# Computed values for crystals that contain lead: elastic constant C13, mean nearest-neighbour distance, minimum optical phonon frequency and density

We look at 8 crystals that contain lead in this table. The columns hold the elastic constant C13, mean nearest-neighbour distance, minimum optical phonon frequency and density. Every value was calculated with MACE using MACE-MPA-0.

```
crystal              C13 (GPa)  mean nearest-neighbour distance (Å)  min. optical phonon at Γ (cm⁻¹)  density (g/cm³)
HgPbS2 (P3m1)            22.61                                2.677                             16.1             6.19
SrPbSe2 (R-3m)           29.45                                3.136                             46.2             6.07
Ge2PbC (R3m)             32.31                                2.186                             62.6             7.16
MgSnPbSe3 (P3m1)         39.52                                2.926                             46.7             6.17
Zr4ZnPbC2 (P-6m2)        58.41                                2.500                             49.8             7.70
Li2PbSb2O7 (I4/mmm)      69.63                                2.066                             17.3             6.43
Ni6PbSb (P4/mmm)        117.03                                2.629                             83.8            10.62
BePbN2 (I-42d)          123.14                                1.898                            100.2             8.45
```

A rough rule holds in this set. A higher minimum optical phonon frequency tends to come with a higher density. Treat it as a tendency only. Here is a case that breaks the rule. SrPbSe2 has a minimum optical phonon frequency of 46.2 cm⁻¹, HgPbS2 one of 16.1 cm⁻¹. So the minimum optical phonon frequency is higher for SrPbSe2. Its density is 6.07 g/cm³, though, and that is lower than 6.19 g/cm³ for HgPbS2. In this set, BePbN2 has the highest minimum optical phonon frequency: 100.2 cm⁻¹. HgPbS2 lies at the other end, with 16.1 cm⁻¹.